Calculation setup: mBJ, code VASP 6.6.1. The table gives minimum direct gaps for 6 crystals of space group P4/mmm that contain oxygen. Before these calculations, all crystal structures were relaxed with HSE06. Mean atomic mass comes from the formula alone, not from the calculations.

```
crystal    minimum direct gap (eV)  mean atomic mass (u)
Ba2HfTiO6                      3.0                 59.70
BaCaSn2O6                      2.9                 51.08
Sr2HfTiO6                      3.3                 49.76
SrCaSn2O6                      3.2                 46.11
Ca2HfTiO6                      3.2                 40.25
Sr2NbAlO6                      2.0                 39.11
```

Mean atomic mass and minimum direct gap show no clear relation in this table. Minimum direct gap ranges from 2.0 eV for Sr2NbAlO6 to 3.3 eV for Sr2HfTiO6.

Minimum direct gap is not monotonic down the group: Ca2HfTiO6 3.2 eV, Sr2HfTiO6 3.3 eV, Ba2HfTiO6 3.0 eV. The 3 crystals that contain titanium have a mean minimum direct gap of 3.2 eV, the rest a mean of 2.7 eV.